# Mean nearest-neighbour distance and density of crystals that contain tungsten

The 12 crystals that contain tungsten in the table below were treated with SevenNet-l3i5 in SevenNet 0.13.0, and their calculated mean nearest-neighbour distance and density are listed.

```
crystal,mean nearest-neighbour distance (Å),density (g/cm³)
WMoSi4 (P4/nmm),2.608,8.0
NbWSi4 (C2/m),2.646,7.5
RbW2O6 (Fm-3m),2.070,7.4
ZnCdW2O8 (P2),1.933,7.5
WMo2 (C2/m),2.739,13.0
YbZrWO6 (P4mm),2.011,7.1
WC (P6_3mc),2.033,12.9
Zn6WTeN8 (Pm),1.972,6.6
YbTiWO6 (P4mm),1.959,7.1
WPO5 (Pnma),1.640,4.7
VWO4 (Pc),2.025,7.7
HfWC2 (R-3m),2.230,14.1
```

Of the crystals considered, HfWC2 has the highest density, at 14.1 g/cm³, whereas WPO5, at 4.7 g/cm³, has the lowest. Crystals with a larger mean nearest-neighbour distance generally have a higher density as well. The comparison of NbWSi4 with WC runs counter to this trend. Although NbWSi4 has the larger mean nearest-neighbour distance of the two (2.646 Å against 2.033 Å), its density is lower (7.5 g/cm³ against 12.9 g/cm³). Crystals that contain oxygen, of which there are 6, show a mean density of 6.9 g/cm³, against 10.3 g/cm³ for the rest of the table.